For 11 crystals that contain magnesium, band gaps as calculated with r2SCAN using VASP. The structures used had been relaxed with PBEsol. Unlike the other columns, mean atomic mass follows directly from the formula.

| crystal | band gap (eV) | mean atomic mass (u) |
|---|---|---|
| Mg2CdO3 (Immm) | 2.39 | 34.84 |
| Mg4AuAs3 (P-6m2) | 0.00 | 64.87 |
| MgCdAgSn (F-43m) | 0.00 | 90.82 |
| Mg2AsI (P3m1) | 2.19 | 62.61 |
| MgNbPBr (Pmm2) | 0.00 | 57.02 |
| Mg2Cu2SnSb (P-4m2) | 0.00 | 69.36 |
| Ba3SrMg2P3Cl3 (Cm) | 0.41 | 62.29 |
| MgCdO2 (P3m1) | 1.24 | 42.18 |
| MgO (P4_2/mnm) | 4.12 | 20.15 |
| Mg2HgSeS2 (P3m1) | 1.14 | 65.38 |
| Mg4GeSnSe4O4 (Cm) | 0.88 | 47.75 |

- Despite close mean atomic mass values of 62.61 u and 62.29 u, Mg2AsI and Ba3SrMg2P3Cl3 differ clearly in band gap: 2.19 eV and 0.41 eV.
- Crystals with a higher mean atomic mass mostly have a smaller band gap.
- Against the trend, Mg2HgSeS2 has a higher mean atomic mass than MgNbPBr, 65.38 u against 57.02 u, while its band gap of 1.14 eV is larger than the 0.00 eV of MgNbPBr.
- Averaged over the 4 crystals that contain oxygen, band gap is 2.16 eV. The remaining crystals average 0.53 eV.